## Table of interlayer binding energy, layer spacing and band gap for sheets that contain sulfur

The table lists the interlayer binding energy, layer spacing and band gap of 9 sheets that contain sulfur. All values were calculated with LDA in GPAW.

\begin{tabular}{lrrrr}
\hline
crystal & form & binding energy of the two layers (J/m²) & layer spacing (Å) & band gap (eV) \\
\hline
WSeS & turned 180°, S over Se & 0.0867 & 6.908 & 1.158 \\
ZrS2 & turned 180°, S over a deeper S & 0.1776 & 5.742 & 0.862 \\
HfSeS & turned 180°, Se over S & 0.1020 & 6.445 & 0.356 \\
GeSeS & turned 180°, S over Ge & 0.2149 & 5.689 & 0.000 \\
HfTeS & parallel, Te over Hf & 0.1719 & 6.340 & 0.000 \\
SnS2 & turned 180°, S over S & 0.0624 & 6.595 & 1.343 \\
NbS2 & parallel, S over Nb & 0.2768 & 5.868 & 0.000 \\
TaS2 & turned 180°, S over a hollow & 0.2809 & 5.785 & 0.000 \\
WS2 & turned 180°, S over W & 0.2036 & 6.071 & 1.335 \\
\hline
\end{tabular}

As a rule, the band gap is smaller where the interlayer binding energy is higher. The rule is not strict. Not every pair fits. For WS2 the interlayer binding energy is 0.2036 J/m² and the band gap is 1.335 eV. For HfSeS they are 0.1020 J/m² and 0.356 eV. The band gap of WS2 is larger, although its interlayer binding energy is higher.